**Computed density of states near the Fermi level and work function across films that contain platinum**

Here you will find 9 films that contain platinum together with their density of states near the Fermi level and work function. Every value comes from a PBE calculation run in Quantum ESPRESSO.

```
crystal          crystal structure                     film  DOS within 0.2 eV of the Fermi level (states/eV per atom)  work function (eV)
TiPtSi2(010)                     –   9 Å, Si at the surface                                                      0.578               4.761
Ni2PtSi6(11-20)              P-3m1                    7.9 Å                                                      0.262               4.702
PdPt(100)                        –   9 Å, Pd at the surface                                                      2.138               5.498
Ni3Pt(10-10)                     –   9 Å, Pt at the surface                                                      1.702               5.456
Cu2Pt(001)                       –  11 Å, Pt at the surface                                                      0.668               5.632
PtBi2(001)                    Pa-3                   13.7 Å                                                      0.432               4.077
VPt2(001)                        –  13 Å, Pt at the surface                                                      1.160               5.234
NiPt(11-20)                WC type                    8.2 Å                                                      1.533               5.026
LiPt(11-20)                      –   8 Å, Li at the surface                                                      0.532               3.838
```

Crystals with a larger work function tend to have a higher density of states near the Fermi level as well, though not in every case. One exception is Ni2PtSi6(11-20). Its work function is larger than that of LiPt(11-20) (4.702 eV against 3.838 eV), yet its density of states near the Fermi level is lower (0.262 states/eV per atom against 0.532 states/eV per atom). A further case is Cu2Pt(001) compared with Ni3Pt(10-10). Here Cu2Pt(001) has the larger work function, 5.632 eV against 5.456 eV, and still its density of states near the Fermi level (0.668 states/eV per atom) is lower than that of Ni3Pt(10-10) (1.702 states/eV per atom). The density of states near the Fermi level spans from 0.262 states/eV per atom for Ni2PtSi6(11-20) up to 2.138 states/eV per atom for PdPt(100).